**Computed density, elastic constant C33 and elastic constant C13 of crystals of three elements**

The table lists the density, elastic constant C33 and elastic constant C13 of 7 crystals of three elements, calculated with MACE-MPA-0 in MACE 0.3.16.

\begin{tabular}{lrrr}
\hline
crystal & density (g/cm³) & C33 (GPa) & C13 (GPa) \\
\hline
GaPO4 (I-4) & 2.85 & 53.3 & 18.19 \\
NaAuCl2 (P3m1) & 4.19 & 28.2 & 17.27 \\
Mg2PbS3 (P-3m1) & 4.68 & 117.4 & 41.08 \\
LaYSb2 (R-3m) & 6.01 & 83.2 & 37.89 \\
InB4Sb5 (R3m) & 6.02 & 99.5 & 59.97 \\
YGaBi2 (P3m1) & 6.25 & 64.2 & 24.75 \\
Hf2NiRu (P4/mmm) & 12.88 & 189.0 & 123.01 \\
\hline
\end{tabular}

The calculations placed Hf2NiRu at the top of the range in density, with 12.88 g/cm³, and GaPO4 at the bottom, with 2.85 g/cm³. In general, a higher elastic constant C13 went together with a higher density, although not in every case. The comparison of Mg2PbS3 with YGaBi2 ran counter to this: an elastic constant C13 of 41.08 GPa against 24.75 GPa came with a density of 4.68 g/cm³ against 6.25 g/cm³, so the density of Mg2PbS3 was lower.